## Calculated volume per atom and density for crystals of space group Ia-3

We start from a table of 8 crystals of space group Ia-3. The columns give the volume per atom and density, which were obtained from PET-OMAD-S calculations run in UPET. One column is different: the mean atomic mass is simply taken from the formula of each crystal.

| crystal | volume per atom (Å³) | density (g/cm³) | mean atomic mass (u) |
|---|---|---|---|
| In2O3 | 13.15 | 7.010 | 55.53 |
| Ga2O3 | 10.03 | 6.205 | 37.49 |
| Ge | 20.86 | 5.782 | 72.63 |
| Y2O3 | 14.64 | 5.124 | 45.16 |
| Sc2O3 | 11.73 | 3.903 | 27.58 |
| Al2O3 | 8.85 | 3.824 | 20.39 |
| C | 5.51 | 3.623 | 12.01 |
| Si | 17.96 | 2.596 | 28.09 |

The highest density in the table belongs to In2O3 (7.010 g/cm³). The lowest belongs to Si (2.596 g/cm³). Now compare mean atomic mass with density. On the whole, the crystals with a higher mean atomic mass are also the ones whose density is higher. An exception appears with Si and Al2O3. Although Si has the higher mean atomic mass (28.09 u against 20.39 u), its density of 2.596 g/cm³ is lower than the 3.824 g/cm³ of Al2O3. Why is Si less dense than Al2O3 when its atoms are heavier? Its volume per atom of 17.96 Å³ is enough larger than the 8.85 Å³ of Al2O3 to outweigh the extra mass.